### Calculated mean nearest-neighbour distance and density for crystals of space group Fd-3m

For 11 crystals of space group Fd-3m we now have mean nearest-neighbour distance and density, calculated at the PET-OMAD-S+D3(BJ) level in UPET 0.3.1. They are all in the table.

```
crystal   mean nearest-neighbour distance (Å)  density (g/cm³)
La2Zr2O7                                2.142            6.128
Sn3N4                                   2.107            7.556
La2Ti2O7                                2.036            5.816
Ge2Bi2O7                                2.001            8.674
Ge3N4                                   1.910            6.653
SnO2                                    1.908            2.923
TiO2                                    1.799            1.849
Si3N4                                   1.797            4.072
GeO2                                    1.717            2.789
P2O3                                    1.665            2.323
SiO2                                    1.607            1.952
```

The mean nearest-neighbour distance runs from 1.607 Å for SiO2 up to 2.142 Å for La2Zr2O7. Density and mean nearest-neighbour distance tend to go up together here: where the density is higher, the mean nearest-neighbour distance is mostly larger as well. Ge2Bi2O7 and La2Zr2O7 don't fit this. The density of Ge2Bi2O7 is higher (8.674 g/cm³ vs. 6.128 g/cm³), but its mean nearest-neighbour distance of 2.001 Å is smaller than the 2.142 Å of La2Zr2O7. Down the group the mean nearest-neighbour distance goes up step by step, as Si3N4 1.797 Å, Ge3N4 1.910 Å, Sn3N4 2.107 Å shows.